### The outward shift of the neighbours and defect formation energy of phosphorus vacancies in crystals that contain phosphorus

For this exercise, the outward shift of the neighbours and defect formation energy of 12 phosphorus vacancies in crystals that contain phosphorus were calculated with PBEsol, using VASP, and collected in the table below.

| crystal | crystal structure | defect | mean outward shift of neighbours (Å) | defect formation energy (eV) |
|---|---|---|---|---|
| AlGaPt10P2 | Pmmm | P vacancy, cell of 27 atoms | -0.043 | 3.40 |
| Al3In2P5 | Imm2 | P vacancy (site 1 of 3), cell of 29 atoms | -0.186 | 3.66 |
| WMoAsP3 | Cm | P vacancy (next to 1 P), cell of 35 atoms | -0.222 | 3.39 |
| BP | zinc blende | P vacancy, cell of 31 atoms | 0.121 | 5.05 |
| AlGaPN | P3m1 | P vacancy, cell of 35 atoms | -0.135 | 1.53 |
| TaNb3P4 | Cm | P vacancy (site 1 of 4), cell of 23 atoms | 0.013 | 4.54 |
| Al5InP6 | P3m1 | P vacancy (site 5 of 6), cell of 47 atoms | -0.167 | 3.94 |
| AlGaIn2P4 | Pmm2 | P vacancy (next to 2 Ga and 2 In), cell of 31 atoms | -0.182 | 2.78 |
| In4As3P | P-43m | P vacancy, cell of 31 atoms | -0.250 | 2.59 |
| Al2AsP | R3m | P vacancy, +1.2% biaxial strain in the (0001) plane, cell of 27 atoms | -0.161 | 4.22 |
| CaLiP | P-62m | P vacancy (next to 3 Ca and 6 Li), cell of 26 atoms | 0.050 | 4.16 |
| Al6SbAsP4 | Cm | P vacancy (site 4 of 4), cell of 35 atoms | -0.107 | 4.08 |

The largest outward shift of the neighbours in the table belonged to the P vacancy in BP, at 0.121 Å, while the P vacancy in In4As3P had the smallest outward shift of the neighbours, at -0.250 Å. On the whole, the defect formation energy was higher where the outward shift of the neighbours was larger.

For the P vacancy in AlGaPN compared with the P vacancy in Al3In2P5, the tendency was reversed. The outward shift of the neighbours was -0.135 Å against -0.186 Å, while the defect formation energy was 1.53 eV against 3.66 eV, so the P vacancy in AlGaPN had the larger outward shift of the neighbours and still the lower defect formation energy. The 4 crystals that contain indium had a mean outward shift of the neighbours of -0.196 Å, against -0.060 Å for the rest.

The defect energies were computed for neutral defects, with atoms exchanged with the pure elements.